**Computed elastic constant C44 and c-axis phonon-limited hole mobility at 300 K of selected crystals that contain carbon**

The table below gives the elastic constant C44 and c-axis phonon-limited hole mobility at 300 K of 9 crystals that contain carbon, which I calculated with PBEsol in Quantum ESPRESSO. Mobilities combine HSE06 bands (VASP) with GGA electron–phonon couplings (Quantum ESPRESSO).

| crystal | structure | C44 (GPa) | c-axis phonon-limited hole mobility at 300 K (cm²/(V s)) |
|---|---|---|---|
| SiC | wurtzite | 150.00 | 119.96 |
| Sc4C3 | R-3m | 54.12 | 18.34 |
| LiBC | P6_3/mmc | 56.49 | 107.65 |
| MgAl2C2 | P-3m1 | 89.35 | 123.87 |
| TiSi3C4 | P-4m2 | 74.59 | 343.13 |
| MgB2C2 | P-3m1 | 116.49 | 548.44 |
| SiC | P3m1 | 129.48 | 2.47 |
| Al4C3 | R-3m | 105.04 | 10.74 |
| SiC | P-6m2 | 102.96 | 134.91 |

The c-axis phonon-limited hole mobility at 300 K and the elastic constant C44 do not follow each other in any clear way here. The c-axis phonon-limited hole mobility at 300 K ranges from 2.47 cm²/(V s) for SiC (P3m1) to 548.44 cm²/(V s) for MgB2C2.